Films that contain cadmium compared by minimum direct gap and ionisation energy

We calculated the minimum direct gap and ionisation energy of 7 films that contain cadmium with PBE+D4, running the calculations in CP2K. The table gathers the results. The structures used here were relaxed beforehand with PBE, another method.

```
crystal          crystal structure   film  minimum direct gap (eV)  ionisation energy (eV)
CdAs(001)                     Pbca  8.2 Å                     0.74                   4.453
BaCd2Sb2(11-20)              P-3m1  7.3 Å                     0.47                   3.756
ZnCdHg2S4(010)                  Cm  6.2 Å                     1.38                   5.824
ZnCdO2(11-20)                 P3m1  5.2 Å                     1.15                   5.820
HgCdSe2(11-20)                P3m1  8.8 Å                     1.16                   5.597
Cd5Te2S3(100)                I-4m2  6.6 Å                     1.12                   5.135
Cd3Br4F2(100)               I4/mmm  4.1 Å                     1.65                   6.571
```

Of all the crystals listed, Cd3Br4F2(100) has the highest ionisation energy and BaCd2Sb2(11-20) the lowest ionisation energy, with 6.571 eV and 3.756 eV. As a rough rule, crystals with a larger minimum direct gap also tend to have a higher ionisation energy. The trend breaks for HgCdSe2(11-20) and ZnCdO2(11-20): HgCdSe2(11-20) has a larger minimum direct gap (1.16 eV, against 1.15 eV for ZnCdO2(11-20)), but the ionisation energy of HgCdSe2(11-20) is lower, at 5.597 eV against 5.820 eV.